Crystals of space group R3m: elastic constant C13, minimum optical phonon frequency and elastic constant C11

This table collects calculated elastic constant C13, minimum optical phonon frequency and elastic constant C11 for 18 crystals of space group R3m, obtained with SevenNet-0 as implemented in SevenNet.

| crystal | C13 (GPa) | min. optical phonon at Γ (cm⁻¹) | C11 (GPa) |
|---|---|---|---|
| HfTiC | 79 | 186 | 251.4 |
| SiSnC2 | 97 | 174 | 334.3 |
| LiMg2Co3O8 | 53 | 132 | 154.0 |
| Si3Sn | 41 | 93 | 104.9 |
| GaAlP2 | 53 | 91 | 121.2 |
| Si7GeC8 | 95 | 80 | 390.0 |
| NbSi6C7 | 112 | 74 | 354.6 |
| Hf2TiN2 | 113 | 69 | 309.8 |
| V2GeSn | 35 | 66 | 106.1 |
| Ti4CrFe2Pt | 174 | 65 | 242.7 |
| MgPbSeS | 45 | 65 | 83.7 |
| Na2Li2TeSe | 18 | 58 | 32.1 |
| Sc3GaInN5 | 115 | 50 | 302.7 |
| MoSn3TeS7 | 19 | 42 | 46.0 |
| Zn2In2CdO6 | 85 | 42 | 185.5 |
| Ga7As2P5 | 47 | 33 | 107.9 |
| In2Cd3O6 | 81 | 33 | 148.1 |
| Si4GeSn2 | 47 | 20 | 85.4 |

At 390.0 GPa, the elastic constant C11 of Si7GeC8 is the highest in the table, while Na2Li2TeSe has the lowest, 32.1 GPa. Crystals with a higher elastic constant C11 mostly have a higher elastic constant C13 as well. Compared with Ti4CrFe2Pt, Si7GeC8 has the higher elastic constant C11 (390.0 GPa against 242.7 GPa), but its elastic constant C13, 95 GPa, is lower than the 174 GPa of Ti4CrFe2Pt. The 4 crystals that contain carbon have a mean elastic constant C11 of 332.6 GPa, while the others average 145.0 GPa. A calculated result does not mean that a crystal can be made. Some entries here exist only on paper.